Calculated ionisation energy and electron affinity for films with (10-10) faces

For 6 films with (10-10) faces I calculated the ionisation energy and electron affinity with PBE+rVV10L, using VASP 6.6.1, and collected the results below. The crystal structures were relaxed with PBEsol beforehand.

| crystal | crystal structure | film | ionisation energy (eV) | electron affinity (eV) |
|---|---|---|---|---|
| SiC(10-10) | NiAs type | 4.9 Å | 5.84 | 5.77 |
| ZnO(10-10) | wurtzite | 8.4 Å | 5.80 | 4.81 |
| ScGa2InO6(10-10) | P-3m1 | 8.6 Å | 6.36 | 4.50 |
| InP(10-10) | wurtzite | 14.4 Å | 5.14 | 4.18 |
| ZnS(10-10) | P6_3mc | 10.9 Å | 5.14 | 4.10 |
| Mg2ZnO3(10-10) | P-3m1 | 7.8 Å | 4.09 | 4.08 |

As a rule, though with exceptions, the ionisation energy is higher where the electron affinity is larger. Compare SiC(10-10) and ScGa2InO6(10-10): SiC(10-10) has an electron affinity of 5.77 eV and ScGa2InO6(10-10) one of 4.50 eV, so SiC(10-10) has the larger electron affinity. Its ionisation energy is lower, though: 5.84 eV for SiC(10-10), 6.36 eV for ScGa2InO6(10-10). The electron affinity runs from 4.08 eV for Mg2ZnO3(10-10) up to 5.77 eV for SiC(10-10).